# Crystals of space group Cmcm and their calculated Poisson's ratio, Young's modulus and minimum optical phonon frequency

The table gives the Poisson's ratio, Young's modulus and minimum optical phonon frequency calculated for 9 crystals of space group Cmcm. The calculations were performed with MACE at the MACE-MPA-0 level.

| crystal | Poisson's ratio | Young's modulus (GPa) | min. optical phonon at Γ (cm⁻¹) |
|---|---|---|---|
| CsCaI3 | 0.29 | 16.91 | 29 |
| VCdO3 | 0.44 | 32.01 | 61 |
| Na2TeO4 | 0.29 | 41.65 | 17 |
| Cu3Se2S | 0.35 | 58.99 | 24 |
| CoRuH3 | 0.39 | 109.90 | -577 |
| MgHf2O5 | 0.30 | 163.28 | 61 |
| AlPtRu | 0.37 | 176.44 | 54 |
| Al2SnO5 | 0.30 | 205.62 | 121 |
| Ta2NbC3 | 0.26 | 520.93 | 113 |

When the minimum optical phonon frequency is compared with the Poisson's ratio, no clear pattern emerges. The lowest Poisson's ratio is obtained for Ta2NbC3, with 0.26, and the highest for VCdO3, with 0.44.

Imaginary phonon frequencies are listed in the table as negative values. Their presence indicates that the structure is not stable in this form.